Below are the shear modulus and volume per atom of 14 crystals of three elements. They were calculated with UPET, using PET-OMat-S.

| crystal | structure | shear modulus (GPa) | volume per atom (Å³) |
|---|---|---|---|
| HfAlCu | half-Heusler | 59.4 | 17.9 |
| MnCd3Te4 | P-43m | 11.8 | 35.0 |
| Zr3TaN4 | R-3m | 120.9 | 11.8 |
| MgZn3Te4 | P-43m | 18.1 | 30.8 |
| SiGe10Pb | P1 | 31.7 | 22.5 |
| Li2Pd7Pt7 | Cm | 58.2 | 15.0 |
| NaZrS2 | R3m | 30.1 | 20.3 |
| YMnC | P4/nmm | 54.5 | 15.0 |
| GaIrRe6 | P4/mmm | 67.7 | 14.9 |
| Hf4As4C | I4/mmm | 14.3 | 25.9 |
| TaCrN2 | R-3m | 109.9 | 9.7 |
| Si4GeC5 | R3m | 174.6 | 10.8 |
| Co6NiCu | Pm | 85.1 | 11.0 |
| Co10NiAg | P3m1 | 76.3 | 11.5 |

Volume per atom and shear modulus tended to move in opposite directions: where the volume per atom was larger, the shear modulus was mostly lower. One exception was Zr3TaN4: its volume per atom was larger than that of Co6NiCu (11.8 Å³ against 11.0 Å³), yet its shear modulus was higher (120.9 GPa against 85.1 GPa).

The volume per atom of Si4GeC5 (10.8 Å³) was close to that of Co6NiCu (11.0 Å³). Their shear modulus, however, was clearly different, at 174.6 GPa and 85.1 GPa. At 35.0 Å³, MnCd3Te4 showed the largest volume per atom of the table. TaCrN2 showed the smallest volume per atom, at 9.7 Å³.